We have now calculated the density of states near the Fermi level and change in volume per atom for 9 point defects in crystals that contain cobalt, using LDA in Quantum ESPRESSO 7.5, and the results are collected in the table.

```
crystal      crystal structure                                           defect  DOS within 0.4 eV of the Fermi level (states/eV per atom)  change in volume (%)
CoNiSi4                   R-3m                                           25% Sn                                                      0.276                14.196
Co3S4                    Fd-3m                                         16.7% Ni                                                      0.515                 0.749
Co3Pd                     Pmm2                                         16.7% Cu                                                      1.009                 0.947
CoNi3Si8                  Cmmm                                         12.5% As                                                      0.283                 3.899
Al8Co3Ir5                 Amm2                                           20% Pd                                                      0.365                 0.585
CoNiGe2                 Pmc2_1                                           25% Li                                                      0.359                 1.422
Ti3Co3Si2Ge              P-62m                                         16.7% As                                                      0.733                 0.409
CoNiSi2                 Pmn2_1  25% Sb, −1.5% biaxial strain in the (100) plane                                                      0.326                 9.530
Co2NiSi6                 P-3m1                                         16.7% Ge                                                      0.238                 2.460
```

Of the crystals in the table, Co3Pd with 16.7% Cu has the highest density of states near the Fermi level, at 1.009 states/eV per atom, and Co2NiSi6 with 16.7% Ge the lowest, at 0.238 states/eV per atom. On the whole, the density of states near the Fermi level goes down as the change in volume per atom goes up, although some crystals may not fit the trend.

The trend does not hold for Co3Pd with 16.7% Cu compared with Al8Co3Ir5 with 20% Pd. With 0.947 % against 0.585 %, Co3Pd with 16.7% Cu has the larger change in volume per atom, but its density of states near the Fermi level of 1.009 states/eV per atom is higher than that of Al8Co3Ir5 with 20% Pd, which is 0.365 states/eV per atom. If we take only the 5 crystals that contain nickel, their mean density of states near the Fermi level is 0.296 states/eV per atom, while the rest of the table averages 0.655 states/eV per atom.